For 12 crystals of space group I4/mmm that contain carbon, the table gives the density of states near the Fermi level and lattice parameter a as calculated with HSE06. The calculations were run in the unnamed plane-wave code.

| crystal | DOS within 0.2 eV of the Fermi level (states/eV per atom) | a (Å) |
|---|---|---|
| Ti4CN2 | 0.43 | 4.208 |
| Zr4CN2 | 0.39 | 4.579 |
| Nb2MoCN2 | 0.36 | 3.084 |
| ZrNb2CN2 | 0.34 | 3.175 |
| Ti4CN3 | 0.23 | 4.222 |
| Zr4CN3 | 0.23 | 4.592 |
| Ti3WC4 | 0.22 | 4.296 |
| Hf4CN3 | 0.21 | 4.548 |
| Ti3C2N | 0.19 | 3.019 |
| Hf2TaC3 | 0.17 | 3.235 |
| Hf2TiC3 | 0.09 | 3.220 |
| ZrHf2C3 | 0.09 | 3.294 |

There is no clear connection here between the lattice parameter a and the density of states near the Fermi level. Looking at the lattice parameter a column, Zr4CN3 comes out on top with 4.592 Å and Ti3C2N at the bottom with 3.019 Å. In the series Ti4CN3 4.222 Å, Zr4CN3 4.592 Å, Hf4CN3 4.548 Å, only one element changes, moving down a group of the periodic table, but the lattice parameter a neither rises nor falls all the way.